The table collects the calculated density, formation energy and lattice parameter a of 18 crystals of the NiAs type, obtained with r2SCAN as implemented in VASP. No calculation is required for the mean atomic mass, which is determined by the formula.

| crystal | density (g/cm³) | mean atomic mass (u) | formation energy (eV/atom) | a (Å) |
|---|---|---|---|---|
| MgSe | 4.2 | 51.64 | -1.449 | 3.841 |
| ScTe | 5.6 | 86.28 | -1.352 | 4.155 |
| AlRh | 7.8 | 64.95 | -0.782 | 2.861 |
| PtSi | 11.7 | 111.58 | -0.593 | 3.716 |
| TiSb | 6.4 | 84.81 | -0.569 | 4.053 |
| ZrSi | 4.8 | 59.65 | -0.557 | 3.761 |
| PdGe | 8.8 | 89.53 | -0.328 | 3.690 |
| NbSi | 6.3 | 60.50 | -0.320 | 3.048 |
| CoSi | 6.0 | 43.51 | -0.230 | 3.350 |
| AuPb | 13.1 | 202.08 | -0.118 | 4.564 |
| GeS | 4.3 | 52.34 | -0.045 | 3.725 |
| AuBi | 13.1 | 202.97 | -0.018 | 4.603 |
| AlCu | 5.0 | 45.26 | -0.013 | 3.741 |
| AuHg | 14.3 | 198.78 | -0.012 | 4.425 |
| NaBi | 6.3 | 115.98 | 0.055 | 4.982 |
| GeTe | 6.1 | 100.11 | 0.063 | 4.158 |
| SbS | 5.7 | 76.91 | 0.127 | 3.614 |
| CoBi | 12.1 | 133.96 | 0.348 | 4.010 |

The lattice parameter a is largest for NaBi (4.982 Å) and smallest for AlRh (2.861 Å). A broad positive relation between lattice parameter a and mean atomic mass is seen: the crystals with a larger lattice parameter a mostly show a higher mean atomic mass.

Counter to the trend, MgSe shows a mean atomic mass of 51.64 u, which is lower than the 89.53 u found for PdGe, even though MgSe has the larger lattice parameter a (3.841 Å against 3.690 Å). For the remaining crystals the mean lattice parameter a is 3.780 Å, whereas for the 3 crystals that contain bismuth it is 4.532 Å. For PtSi and AlCu, the lattice parameter a is almost identical (3.716 Å against 3.741 Å), whereas the mean atomic mass differs clearly (111.58 u against 45.26 u).